**Computed density, lattice parameter c and formation energy, crystals of space group I-42d that contain arsenic**

Calculated values of density, lattice parameter c and formation energy follow for 6 crystals of space group I-42d that contain arsenic. Method: PET-MAD-S 1.6+D3(BJ). Program: UPET 0.3.1.

```
crystal  density (g/cm³)    c (Å)  formation energy (eV/atom)
CdSnAs2             5.67  11.9345                     −0.1854
CdGeAs2             5.59  11.2095                     −0.1378
CdSiAs2             5.11  10.8910                     −0.1936
MgSiAs2             3.64  10.5883                     −0.4110
CaSiAs2             3.84   8.1716                     −0.7115
SrSiAs2             4.43   7.9893                     −0.7756
```

- Of the crystals listed, CdSnAs2 has the highest density (5.67 g/cm³). The lowest belongs to MgSiAs2 (3.64 g/cm³).
- The tendency is for the density to be higher in crystals whose lattice parameter c is larger.
- MgSiAs2 goes against this. Its lattice parameter c is larger than that of SrSiAs2 (10.5883 Å against 7.9893 Å), yet its density is lower (3.64 g/cm³ against 4.43 g/cm³).
- Along CdSiAs2 5.11 g/cm³, CdGeAs2 5.59 g/cm³, CdSnAs2 5.67 g/cm³ only one element changes, moving down its group. Each step raises the density.
- Taking the 3 crystals that contain cadmium, the density averages 5.46 g/cm³, against 3.97 g/cm³ for the remainder.